The following table contains calculated effective hole mass, mean nearest-neighbour distance and effective electron mass for 6 crystals of space group R-3m. All calculations used r2SCAN+D3(BJ) and were run in GPAW 26.7.0.

```
crystal	hole mass (mₑ)	mean nearest-neighbour distance (Å)	electron mass (mₑ)
Bi2Te3	0.15	3.10	0.12
Bi2Se3	0.28	2.90	0.15
GaP	0.24	2.29	0.28
Li9PN2	1.11	1.99	0.38
MgCl2	1.25	2.50	0.38
LiAlO2	1.75	1.96	0.52
```

Bi2Te3 shows the largest mean nearest-neighbour distance of all entries, 3.10 Å. At the other end of the range lies LiAlO2, with 1.96 Å. There is a general tendency for the effective electron mass to decrease as the mean nearest-neighbour distance increases. A comparison of MgCl2 and GaP runs against this tendency. MgCl2 has the larger mean nearest-neighbour distance of the two (2.50 Å against 2.29 Å), while its effective electron mass (0.38 mₑ) is larger than that of GaP (0.28 mₑ).